What follows are 12 crystals that contain germanium with their elastic constant C11 and volume per atom. Every value comes from our own PBEsol calculations in the unnamed code.

```
crystal	structure	C11 (GPa)	volume per atom (Å³)
Mg2SiGeO6	R3	392.1	9.31
SrTi2GeO6	P4/mmm	335.4	11.55
ScNiGe	P-62m	220.7	14.97
Si3Ge2SnC2	P3m1	173.0	16.79
ZrPtGe2	P4/nmm	228.0	16.96
SiGe	NiAs type	106.5	17.57
HfTiGe	P4/nmm	142.4	17.78
Cd2SiGeP4	I-4	116.6	21.50
SrMg2InGe	I4mm	75.1	25.01
Zn2SiGeSb4	I-4	82.7	27.55
Ge3Sn5	P-43m	75.1	30.17
GePb	wurtzite	68.9	31.50
```

Where the volume per atom is larger, the elastic constant C11 is usually lower. An exception to watch for is ZrPtGe2. Its volume per atom of 16.96 Å³ is above the 14.97 Å³ of ScNiGe, and still its elastic constant C11 (228.0 GPa) is higher than that of ScNiGe (220.7 GPa). No crystal in the table has a volume per atom above that of GePb (31.50 Å³) or below that of Mg2SiGeO6 (9.31 Å³).